Calculated mean nearest-neighbour distance, electron affinity, ionisation energy and band gap for sheets that contain selenium

All values in the table are calculated results: the mean nearest-neighbour distance, electron affinity, ionisation energy and band gap of 20 sheets that contain selenium, obtained with PBEsol in VASP.

```
crystal        mean nearest-neighbour distance (Å)  electron affinity (eV)  ionisation energy (eV)  band gap (eV)
SrPSe3                                       2.385                     3.7                   5.843          2.176
WMo2Se2S4                                    2.417                     3.9                   5.634          1.747
TaHgSeS2                                     2.334                     4.4                   6.065          1.616
PbPSe3                                       2.378                     4.1                   5.577          1.467
Al7GaTe4Se4                                  2.539                     3.8                   5.165          1.407
NbSeSI2                                      2.531                     3.8                   5.159          1.349
Sc2CdSe4                                     2.547                     4.2                   5.440          1.259
TaReSe4                                      2.517                     4.1                   5.274          1.222
Ge4SeS3                                      2.399                     3.4                   4.504          1.132
Bi6TeSe3S5                                   2.829                     5.1                   5.969          0.911
Pt3Te2Se2S2                                  2.461                     4.4                   5.136          0.776
CdBi2Se4                                     2.826                     5.0                   5.753          0.718
BiSb3Se2S4                                   2.682                     5.2                   5.853          0.671
BiSb3Te2Se2S2                                2.743                     4.6                   5.177          0.576
HgSbSe3                                      2.536                     5.0                   5.517          0.557
Hf3Se5S                                      2.595                     5.1                   5.576          0.525
ZrSn2Se5S                                    2.637                     5.6                   5.897          0.314
GeSn3TeSe4S3                                 2.574                     5.5                   5.801          0.305
Zr2Sn2SeS7                                   2.549                     6.2                   6.460          0.236
Hf2TeSe3                                     2.682                     5.0                   4.973          0.000
```

The largest electron affinity we found belongs to Zr2Sn2SeS7, at 6.2 eV. The smallest belongs to Ge4SeS3, at 3.4 eV. Crystals with a larger band gap mostly have a smaller electron affinity. This does not hold for TaHgSeS2 and Ge4SeS3, though: the band gap of TaHgSeS2 is larger (1.616 eV compared with 1.132 eV), yet its electron affinity is larger than that of Ge4SeS3 (4.4 eV compared with 3.4 eV).